### Computed birefringence, effective hole mass and electronic permittivity of crystals that contain caesium

For 8 crystals that contain caesium I computed birefringence, effective hole mass and electronic permittivity at the PBEsol level in VASP. The table gives the values.

```
crystal             birefringence, extraordinary less ordinary index  hole mass (mₑ)  electronic relative permittivity
CsKAgSbCl6 (F-43m)                                              0.00            0.36                               4.8
Cs2NaBiBr6 (Fm-3m)                                              0.00            1.85                               3.6
Cs4BrCl3 (Im-3m)                                                0.00            1.08                               3.0
CsH (CsCl type)                                                 0.00            0.38                               3.9
Cs2AgBiBr6 (Fm-3m)                                              0.00            0.35                               5.5
Cs3RbI2Br2 (I4mm)                                              -0.01            1.25                               3.3
Cs3Sb2Cl9 (P321)                                               -0.02            0.91                               3.8
CsLaSe2 (R-3m)                                                 -0.23            0.61                               5.5
```

- I find the largest effective hole mass for Cs2NaBiBr6 (1.85 mₑ) and the smallest for Cs2AgBiBr6 (0.35 mₑ).
- Crystals with a higher electronic permittivity mostly have a smaller effective hole mass.
- Cs2NaBiBr6 and Cs4BrCl3 are an exception. Cs2NaBiBr6 has the higher electronic permittivity (3.6 against 3.0). Yet its effective hole mass is larger, at 1.85 mₑ against 1.08 mₑ.